For 7 crystals of space group Fm-3m, bulk modulus, density and mean nearest-neighbour distance were calculated with PBEsol using CP2K. The results are listed below. Mean atomic mass comes directly from the chemical formula, not from the calculations.

```
crystal	bulk modulus (GPa)	density (g/cm³)	mean atomic mass (u)	mean nearest-neighbour distance (Å)
Cs2InAgBr6	28.14	4.84	97	2.9547
Rb2InAgBr6	28.44	4.46	87	2.9385
K2InAgBr6	28.49	4.02	78	2.9303
Ti6AlSnC2	161.67	5.18	46	2.2654
Ba2ZrTiO6	169.01	6.15	51	2.1829
TaNb3	187.15	10.84	115	2.8388
Ta3Nb	199.43	14.94	159	2.8416
```

Ta3Nb has the highest bulk modulus, 199.43 GPa, and Cs2InAgBr6 the lowest, 28.14 GPa. Density and bulk modulus tend to rise together: where density is higher, bulk modulus is usually higher. Cs2InAgBr6 and K2InAgBr6 run against this tendency. Cs2InAgBr6 has the higher density, 4.84 g/cm³ against 4.02 g/cm³, yet its bulk modulus is lower: 28.14 GPa against 28.49 GPa. The 3 crystals that contain indium have a mean bulk modulus of 28.36 GPa. The others average 179.31 GPa.